# Table of maximum zone-centre phonon frequency without LO shift and formation energy for crystals that contain ruthenium

For 9 crystals that contain ruthenium, the maximum zone-centre phonon frequency without LO shift and formation energy were calculated with PBEsol, using the unnamed plane-wave code. The table collects the results.

| crystal | structure | max. phonon at Γ, no LO shift (cm⁻¹) | formation energy (eV/atom) |
|---|---|---|---|
| Ti4Al3Ru | Im-3m | 373 | -0.359 |
| RuWSi | half-Heusler | 319 | -0.173 |
| RuSe2 | rutile | 290 | -0.165 |
| TaCo2Ru | P4/mmm | 240 | -0.233 |
| RuWO4 | Cmmm | 771 | -1.592 |
| Al3NiCuRu | P3m1 | 348 | -0.517 |
| VRuSi | P31m | 498 | -0.502 |
| InRu2W | Heusler | 209 | 0.150 |
| CoRuSi4 | P4/mmm | 386 | -0.454 |

Of all entries, InRu2W shows the highest formation energy and RuWO4 the lowest formation energy. There is a tendency for the maximum zone-centre phonon frequency without LO shift to be lower in crystals whose formation energy is higher. The tendency does not hold for CoRuSi4 and Al3NiCuRu. The formation energy of CoRuSi4 is higher (-0.454 eV/atom against -0.517 eV/atom), but its maximum zone-centre phonon frequency without LO shift is higher (386 cm⁻¹ against 348 cm⁻¹).